For 14 single layers, the work function and density of states near the Fermi level given below were obtained from revPBE calculations performed with GPAW 26.7.0. Prior to these calculations, the geometries were relaxed with PBEsol.

```
crystal   work function (eV)  DOS within 0.2 eV of the Fermi level (states/eV per atom)
MoSnSe4                 5.11                                                      0.556
ZrVS4                   5.68                                                      0.491
WMo3Se12                4.69                                                      0.416
ZrTiVS6                 5.65                                                      0.458
ReMoS4                  4.38                                                      0.496
ZrSnSe4                 5.70                                                      0.191
TiSnSe4                 5.53                                                      0.197
TiVPbS6                 5.87                                                      0.252
HfTe2                   4.51                                                      0.286
WMo3S12                 5.12                                                      0.350
TiVSnS6                 5.72                                                      0.460
In2SnTe4                4.86                                                      0.248
PtMoS4                  5.07                                                      0.732
HfTiVS6                 5.69                                                      0.436
```

Within this set, the density of states near the Fermi level does not vary in any consistent way with the work function. The 5 crystals that contain vanadium have a mean work function of 5.72 eV, compared with 5.00 eV for the remainder. Comparable values of the work function (5.12 eV for WMo3S12, 5.07 eV for PtMoS4) are accompanied by distinctly different values of the density of states near the Fermi level (0.350 states/eV per atom and 0.732 states/eV per atom).